The following table gathers calculated density, band gap and Poisson's ratio for 10 crystals that contain magnesium. The calculations were performed in VASP at the PBEsol level.

\begin{tabular}{lrrrr}
\hline
crystal & structure & density (g/cm³) & band gap (eV) & Poisson's ratio \\
\hline
MgSiS3 & Cc & 2.2 & 2.6 & 0.275 \\
Mg6P3BrCl2 & R32 & 2.3 & 1.0 & 0.346 \\
Mg3BeSe4 & P-43m & 3.5 & 2.6 & 0.336 \\
LuMg3Sc2 & P-3m1 & 4.0 & 0.0 & 0.271 \\
MgScInC2 & P-4m2 & 4.4 & 0.6 & 0.307 \\
Mg3ZnGe2O8 & R-3m & 4.8 & 2.3 & 0.275 \\
Mg3BiAs & C2/m & 4.9 & 0.2 & 0.320 \\
Y3Mg2Tl & P-3m1 & 5.5 & 0.0 & 0.270 \\
GdMg & CsCl type & 5.6 & 0.0 & 0.279 \\
Mg4Ag4SbAs3 & P-43m & 5.9 & 0.0 & 0.399 \\
\hline
\end{tabular}

Of the crystals in the table, Mg4Ag4SbAs3 has the highest Poisson's ratio, at 0.399, and Y3Mg2Tl the lowest, at 0.270. Knowing the band gap of a crystal in this set would tell one little about its Poisson's ratio.